Lattice parameter a and maximum zone-centre phonon frequency without LO shift across crystals with the cubic Laves structure that contain platinum

The table holds calculated lattice parameter a and maximum zone-centre phonon frequency without LO shift for 6 crystals with the cubic Laves structure that contain platinum. All runs used PBE in VASP.

| crystal | a (Å) | max. phonon at Γ, no LO shift (cm⁻¹) |
|---|---|---|
| InPt2 | 7.6344 | 229 |
| MgPt2 | 7.5003 | 255 |
| CaPt2 | 7.7115 | 212 |
| LiPt2 | 7.4326 | 264 |
| NaPt2 | 7.5760 | 232 |
| CdPt2 | 7.5740 | 238 |

The lattice parameter a is largest for CaPt2 and smallest for LiPt2, at 7.7115 Å and 7.4326 Å respectively. Ranking the crystals by maximum zone-centre phonon frequency without LO shift gives the opposite ranking to that by lattice parameter a, with no exceptions.